Calculated values of minimum direct gap, electron affinity and mean nearest-neighbour distance for films with (10-10) faces

The following table gives the minimum direct gap, electron affinity and mean nearest-neighbour distance for 13 films with (10-10) faces. These values come from PBE calculations carried out in GPAW 26.7.0.

```
crystal         crystal structure                    film  minimum direct gap (eV)  electron affinity (eV)  mean nearest-neighbour distance (Å)
GeTe(10-10)                     –  7 Å, Te at the surface                    0.433                     4.1                               2.8029
CdSe(10-10)              wurtzite                   7.6 Å                    1.318                     4.4                               2.6023
Cd2SeS(10-10)                   –   8 Å, S at the surface                    1.480                     4.5                               2.5188
NaS(10-10)                  P-62m                  17.7 Å                    1.130                     3.5                               2.4924
ZnHgSe2(10-10)             P6_3mc                   7.3 Å                    0.741                     4.7                               2.4837
AlAs(10-10)              wurtzite                  14.0 Å                    1.605                     3.8                               2.4531
ZnSe(10-10)              wurtzite                   3.5 Å                    2.226                     3.5                               2.4021
Zn2SeS(10-10)              P6_3mc                   3.4 Å                    2.233                     3.5                               2.2947
K2PtF6(10-10)               P-3m1                   5.1 Å                    2.415                     3.1                               2.1456
K2TiF6(10-10)               P-3m1                   5.0 Å                    4.783                     2.4                               2.0865
BP(10-10)                wurtzite                  11.1 Å                    1.514                     4.5                               1.9230
VGaC2(10-10)               P6_3mc                  11.4 Å                    0.220                     3.6                               1.9020
AlN(10-10)               wurtzite                  13.6 Å                    2.787                     2.9                               1.8641
```

The electron affinity mostly decreases as the minimum direct gap increases. Compared with VGaC2(10-10), Cd2SeS(10-10) has a larger minimum direct gap (1.480 eV against 0.220 eV) but a larger electron affinity (4.5 eV against 3.6 eV), contrary to the trend. A second exception is found for AlAs(10-10) and NaS(10-10). AlAs(10-10) has the larger minimum direct gap of the two (1.605 eV against 1.130 eV), yet its electron affinity is larger than that of NaS(10-10) (3.8 eV against 3.5 eV). ZnHgSe2(10-10) has the largest electron affinity in the table, and K2TiF6(10-10) has the smallest electron affinity. The 5 crystals that contain selenium have a mean electron affinity of 4.1 eV, compared with 3.5 eV for the others.